**Table: band gap and ionisation energy, films with (001) faces**

Table of band gap and ionisation energy, calculated with SCAN in VASP, covering 6 films with (001) faces.

| crystal | crystal structure | film | band gap (eV) | ionisation energy (eV) |
|---|---|---|---|---|
| SnSe(001) | rock salt | 9.0 Å | 0.382 | 4.18 |
| Ge2PbSe3(001) | – | 9 Å, Ge at the surface | 0.725 | 5.36 |
| Mg2PbSe3(001) | – | 9 Å, Mg at the surface | 0.823 | 5.19 |
| PbSe(001) | rock salt | 18.5 Å | 1.041 | 4.63 |
| MgS(001) | rock salt | 12.9 Å | 3.403 | 5.78 |
| MgO(001) | rock salt | 8.5 Å | 4.218 | 5.47 |

The highest ionisation energy in the table is that of MgS(001) (5.78 eV), the lowest that of SnSe(001) (4.18 eV). Where the band gap is larger, the ionisation energy tends to be higher as well. PbSe(001) goes against this: its band gap is larger than that of Ge2PbSe3(001) (1.041 eV against 0.725 eV), yet its ionisation energy of 4.63 eV is lower than the 5.36 eV of Ge2PbSe3(001). Mean ionisation energy: 5.48 eV for the 3 crystals that contain magnesium, 4.72 eV for the rest.